Here we have 15 point defects in crystals that contain germanium. Their density of states near the Fermi level, distance to the site's neighbours and substitution energy were computed with PBE, using the unnamed code.

| crystal | crystal structure | defect | DOS within 0.4 eV of the Fermi level (states/eV per atom) | mean distance to neighbours (Å) | substitution energy (eV) |
|---|---|---|---|---|---|
| La3ScGe3 | P-6m2 | Ti-doped, cell of 28 atoms | 0.721 | 2.59 | 0.74 |
| Ti2SiGe | Pmmm | Al-doped, −1.2% biaxial strain in the (100) plane, cell of 32 atoms | 0.669 | 2.77 | 0.09 |
| LaPd2Ge2 | I4/mmm | Zr-doped, cell of 25 atoms | 0.564 | 3.30 | 1.56 |
| CoNiRuGe6 | P3m1 | As-doped, cell of 36 atoms | 0.479 | 2.78 | -0.05 |
| PdPtSiGe | P2_1/m | Ga-doped, cell of 32 atoms | 0.269 | 2.71 | -0.55 |
| Ni3PtSi2Ge2 | Amm2 | Co-doped, cell of 32 atoms | 0.264 | 2.60 | -0.09 |
| CoNiSi3Ge | R3m | Pt-doped, cell of 24 atoms | 0.242 | 2.49 | -0.08 |
| W3Si4Ge2 | C2/m | Sb-doped, cell of 27 atoms | 0.212 | 2.76 | 2.32 |
| GeSn | R-3m | Ga-doped, cell of 28 atoms | 0.209 | 2.60 | -0.19 |
| Ge2Sn3C | P3m1 | Sb-doped, cell of 24 atoms | 0.198 | 2.67 | 0.23 |
| CaSiGe | R3m | Ga-doped, cell of 36 atoms | 0.170 | 2.57 | -0.10 |
| Ge | R-3 | Ga-doped, cell of 32 atoms | 0.169 | 2.52 | 0.08 |
| Si4Ge5Pb | I-4m2 | As-doped, cell of 50 atoms | 0.150 | 2.49 | 0.48 |
| SiGe6C | P3m1 | Sn-doped, cell of 32 atoms | 0.118 | 2.54 | 0.71 |
| Si3Ge2SnC2 | P3m1 | B-doped, cell of 32 atoms | 0.102 | 1.99 | -1.31 |

The distance to the site's neighbours and the density of states near the Fermi level move in the same direction for most of these crystals, with a larger distance to the site's neighbours generally meaning a higher density of states near the Fermi level. The tendency does not hold for Sb-doped W3Si4Ge2 compared with Ti-doped La3ScGe3. Although the distance to the site's neighbours of Sb-doped W3Si4Ge2 is larger, at 2.76 Å against 2.59 Å, its density of states near the Fermi level of 0.212 states/eV per atom is lower than the 0.721 states/eV per atom of Ti-doped La3ScGe3. The same thing happens with Ga-doped CaSiGe and Pt-doped CoNiSi3Ge. Here Ga-doped CaSiGe has the larger distance to the site's neighbours, 2.57 Å against 2.49 Å, yet its density of states near the Fermi level is lower: 0.170 states/eV per atom for Ga-doped CaSiGe and 0.242 states/eV per atom for Pt-doped CoNiSi3Ge. Although Ti-doped La3ScGe3 and Co-doped Ni3PtSi2Ge2 share nearly the same distance to the site's neighbours, 2.59 Å and 2.60 Å, their densities of states near the Fermi level of 0.721 states/eV per atom and 0.264 states/eV per atom are clearly different. Averaged over the 3 crystals that contain carbon, the distance to the site's neighbours is 2.40 Å, compared with 2.68 Å for the rest. The distance to the site's neighbours runs from 1.99 Å for B-doped Si3Ge2SnC2 up to 3.30 Å for Zr-doped LaPd2Ge2. The defect energies assume atoms are exchanged with the pure elements, and the defects carry no charge.